Listed are 16 crystals of space group Fm-3m together with their maximum atomic spin moments. The values were calculated in GPAW 26.7.0 with PBE. No calculation enters the mean atomic mass, which is determined by the formula of each crystal.

| crystal | mean atomic mass (u) | max. spin moment of an atom (μB) |
|---|---|---|
| FeCu2H6 | 21.00 | 1.1 |
| Li6CoCl8 | 25.61 | 2.4 |
| K2NaMoF6 | 31.11 | 2.5 |
| K2CrTlF6 | 44.86 | 2.7 |
| Mn3Al | 47.95 | 1.0 |
| Fe3Si | 48.91 | 2.5 |
| RbIn2MoF6 | 52.50 | 2.4 |
| Cs2TiAgF6 | 53.55 | 0.8 |
| Fe3Ge | 60.04 | 2.5 |
| Ba2TaFeO6 | 60.74 | 4.0 |
| Cs3CeF6 | 65.28 | 0.9 |
| Fe3Mo | 65.87 | 2.5 |
| Fe3Sn | 71.56 | 2.6 |
| CrMoSe6 | 77.72 | 1.9 |
| TaRuPb2O6 | 79.24 | 0.8 |
| CrMoTe6 | 114.19 | 2.5 |

For this set of crystals, knowing the maximum atomic spin moment gives little indication of the mean atomic mass.